Here we collect 7 point defects in crystals that contain selenium and their maximum shift of a host atom, maximum gap near the Fermi level and defect formation energy. Every value was calculated with LDA, using CP2K.

```
crystal	crystal structure	defect	max. shift of a host atom (Å)	max. gap near the Fermi level (eV)	defect formation energy (eV)
TiSnSe2S2	P3m1	Ti vacancy, cell of 23 atoms	1.158	0.6	5.44
Mg5ZnCdSe7	Imm2	Se vacancy (site 2 of 7), cell of 27 atoms	1.061	0.6	2.80
Ga2SeS	P6_3mc	Se-on-Ga antisite (next to 1 Ga and 3 Se), −1.5% biaxial strain in the (0001) plane, cell of 32 atoms	1.188	0.5	2.39
BiSb3Te5Se	R3m	Sb interstitial, cell of 31 atoms	0.436	0.2	2.32
BiSbTe2Se	P1	Se vacancy (next to 2 Bi and 1 Sb), cell of 29 atoms	0.343	0.3	1.47
In4TeSe2S	P3m1	Te-on-Se antisite (site 1 of 2), cell of 32 atoms	0.068	0.2	0.42
Pb4Te3Se	R-3m	Se-on-Te antisite (site 2 of 2), cell of 32 atoms	0.104	0.2	-0.20
```

Of all crystals in the table, the Ti vacancy in TiSnSe2S2 has the highest defect formation energy (5.44 eV) and the Se-on-Te antisite in Pb4Te3Se the lowest defect formation energy (-0.20 eV). There is a rough trend that the defect formation energy is higher where the maximum gap near the Fermi level is larger. The Se vacancy in BiSbTe2Se and the Sb interstitial in BiSb3Te5Se do not follow this. The maximum gap near the Fermi level of the Se vacancy in BiSbTe2Se is larger (0.3 eV versus 0.2 eV), but its defect formation energy of 1.47 eV is lower than the 2.32 eV of the Sb interstitial in BiSb3Te5Se. The 4 crystals that contain tellurium have a mean defect formation energy of 1.00 eV, the others one of 3.54 eV.